The table collects r2SCAN results from the unnamed code for the Poisson's ratio, basal-plane product of resistivity and mean free path, density and Drude plasma energy of 9 crystals of three elements.

| crystal | structure | Poisson's ratio | basal-plane product of resistivity and mean free path (×10⁻¹⁶ Ω m²) | density (g/cm³) | Drude plasma energy (eV) |
|---|---|---|---|---|---|
| TiMoC | I-4m2 | 0.2884 | 17.29 | 6.68 | 3.075 |
| NbWSi4 | P4/mmm | 0.1681 | 17.27 | 7.70 | 3.822 |
| Al3CuAg | P3m1 | 0.3306 | 13.72 | 5.21 | 6.006 |
| ZrWN | P3m1 | 0.2871 | 13.65 | 11.47 | 5.066 |
| Ta3AlRu2 | P4/mmm | 0.3039 | 10.64 | 13.16 | 3.888 |
| AlCuAu2 | I-4m2 | 0.4240 | 10.60 | 13.28 | 6.734 |
| TaW2Mo | P4mm | 0.3041 | 8.92 | 16.45 | 7.121 |
| TiCuAg | P3m1 | 0.3964 | 7.90 | 7.90 | 4.580 |
| Ti3Cu2Mo | P4/mmm | 0.3714 | 7.81 | 6.85 | 4.288 |

The Poisson's ratio ranges from 0.1681 for NbWSi4 to 0.4240 for AlCuAu2. In most cases, the crystal with the larger basal-plane product of resistivity and mean free path has the lower Poisson's ratio. The tendency does not hold for Al3CuAg and Ta3AlRu2. With a basal-plane product of resistivity and mean free path of 13.72 ×10⁻¹⁶ Ω m², Al3CuAg exceeds Ta3AlRu2 (10.64 ×10⁻¹⁶ Ω m²) in this respect, but its Poisson's ratio of 0.3306 is higher than that of Ta3AlRu2, which is 0.3039. Another exception involves AlCuAu2 and Ti3Cu2Mo. The basal-plane product of resistivity and mean free path of AlCuAu2 is larger, at 10.60 ×10⁻¹⁶ Ω m² compared with 7.81 ×10⁻¹⁶ Ω m², but its Poisson's ratio of 0.4240 is higher than the 0.3714 of Ti3Cu2Mo.